Calculated with PET-MAD-S 1.6 in UPET: maximum shift of a host atom and defect formation energy of 9 point defects in crystals that contain barium.

| crystal | crystal structure | defect | max. shift of a host atom (Å) | defect formation energy (eV) |
|---|---|---|---|---|
| Ba2SiGe | Amm2 | Ge-on-Si antisite, cell of 28 atoms | 0.051 | −0.406 |
| BaAg4Sb2 | R-3m | Ag vacancy (10-fold site), cell of 27 atoms | 0.182 | 0.291 |
| Ba3Al2Si2 | Immm | Al-on-Si antisite, cell of 35 atoms | 0.069 | 0.860 |
| BaLaMg4 | F-43m | Mg vacancy, cell of 23 atoms | 0.085 | 1.204 |
| BaAl4 | I4/mmm | Al vacancy (4-fold site), +1.5% biaxial strain in the (001) plane, cell of 24 atoms | 0.102 | 1.366 |
| Ba3C | P6_3/mcm | Ba vacancy, cell of 23 atoms | 0.406 | 1.440 |
| BaMg4Si3 | P4/mmm | Si vacancy (8-fold site), cell of 31 atoms | 0.054 | 2.001 |
| BaNbO3 | cubic perovskite | Nb vacancy, cell of 39 atoms | 0.175 | 2.414 |
| BaAu2 | P6/mmm | Ba vacancy, cell of 35 atoms | 0.080 | 3.816 |

Across these crystals, defect formation energy does not follow maximum shift of a host atom in any clear way. Of all entries, the Ba vacancy in BaAu2 shows the highest defect formation energy (3.816 eV) and the Ge-on-Si antisite in Ba2SiGe the lowest (−0.406 eV).

Each defect is neutral, and its energy counts atoms exchanged with the pure elements.